Lattice parameter a and longitudinal speed of sound of crystals of space group P3m1 that contain nitrogen

13 crystals of space group P3m1 that contain nitrogen were calculated with PET-MAD-S 1.6 in UPET. The table gives their lattice parameter a and longitudinal speed of sound.

\begin{tabular}{lrr}
\hline
crystal & a (Å) & longitudinal speed of sound (km/s) \\
\hline
ScIn5N6 & 3.547 & 5.74 \\
AlInSbN & 3.913 & 4.59 \\
ScAlBiN3 & 3.200 & 6.21 \\
VW2CN2 & 2.853 & 6.50 \\
GaBN2 & 2.887 & 9.06 \\
Sc3AlGa2N6 & 3.330 & 7.68 \\
ZrTaNb2N4 & 3.009 & 7.29 \\
B4PN3 & 2.680 & 13.36 \\
Al2GaAs2N & 3.710 & 5.80 \\
Ti3VAl2N2 & 2.960 & 8.07 \\
YAl2InN4 & 3.366 & 6.61 \\
Hf2NbC2N & 3.221 & 6.30 \\
Zr3Mo3C2N4 & 3.070 & 7.72 \\
\hline
\end{tabular}

The longitudinal speed of sound and the lattice parameter a tend to move in opposite directions across the table. The trend breaks for Zr3Mo3C2N4 and VW2CN2. Although the longitudinal speed of sound of Zr3Mo3C2N4 is higher, at 7.72 km/s against 6.50 km/s, its lattice parameter a of 3.070 Å is larger than the 2.853 Å of VW2CN2. Averaged over the 3 crystals that contain indium, the lattice parameter a is 3.609 Å. The remaining entries average 3.092 Å.